### The mean nearest-neighbour distance, elastic constant C33 and shear modulus of crystals that contain tellurium

This table covers 12 crystals that contain tellurium. For each, the mean nearest-neighbour distance, elastic constant C33 and shear modulus were computed with MACE-MPA-0. MACE 0.3.16 was used.

```
crystal             mean nearest-neighbour distance (Å)  C33 (GPa)  shear modulus (GPa)
AuSbTe2 (R3m)                                    2.9005       25.8                12.51
Ge4Te3Se (R3m)                                   2.7368       29.7                14.71
In2CdTe4 (I-4)                                   2.8481       36.9                12.70
LiSbTe2 (R-3m)                                   3.0478       42.2                17.08
Mn3CdTe4 (P-3m1)                                 2.9183       54.6                14.17
Mg3HgTe2S2 (P3m1)                                2.6061       57.8                14.53
Cd2TeS (R3m)                                     2.6601       69.2                13.68
MgZn2Cd2Te5 (R3m)                                2.7645       69.7                14.37
ZnCoTe2 (R-3m)                                   2.6899       80.2                24.62
Ag4TeSe5 (I4/m)                                  2.7483      106.4                17.37
CrCoTeSe (P3m1)                                  2.5987      106.5                26.09
Ni2TeO6 (P4_2/mnm)                               1.9509      283.5                65.14
```

Of all entries, the mean nearest-neighbour distance of LiSbTe2 is largest (3.0478 Å). That of Ni2TeO6 is smallest (1.9509 Å). On the whole, the mean nearest-neighbour distance is smaller in crystals whose elastic constant C33 is higher. The trend is not without exceptions.

Ag4TeSe5 is an exception. Its elastic constant C33 is higher than that of Mg3HgTe2S2 (106.4 GPa against 57.8 GPa). Yet its mean nearest-neighbour distance, 2.7483 Å, is larger than that of Mg3HgTe2S2, 2.6061 Å. Mn3CdTe4 and Ge4Te3Se form a further exception. Elastic constant C33: 54.6 GPa for Mn3CdTe4, 29.7 GPa for Ge4Te3Se. So the higher elastic constant C33 belongs to Mn3CdTe4. Mean nearest-neighbour distance: 2.9183 Å for Mn3CdTe4, 2.7368 Å for Ge4Te3Se. Against the tendency, the mean nearest-neighbour distance of Mn3CdTe4 is larger.